**Crystals of space group P-4m2: band gaps**

For this report, the band gaps of 7 crystals of space group P-4m2 were calculated with MS2 using GPAW 26.7.0, and the results are collected in the following table. The crystal structures used here had already been relaxed with PBEsol before these calculations were carried out. The column for mean atomic mass follows from the formula alone and is therefore not a calculated result.

```
crystal     band gap (eV)  mean atomic mass (u)
InAlSb2               1.0                    96
NaLiHgTe2             0.7                    97
Ga3InAs4              0.6                    78
Hg2SeS                0.0                   128
ZnHgS2                0.9                    83
ScNbO4                2.2                    34
Zr2GaBiTe2            0.0                   119
```

There is a tendency in the table for a higher mean atomic mass to go together with a smaller band gap, even if not every crystal fits it. An example that breaks the trend is InAlSb2, whose mean atomic mass of 96 u is higher than the 78 u of Ga3InAs4, but whose band gap of 1.0 eV is larger than the 0.6 eV of Ga3InAs4.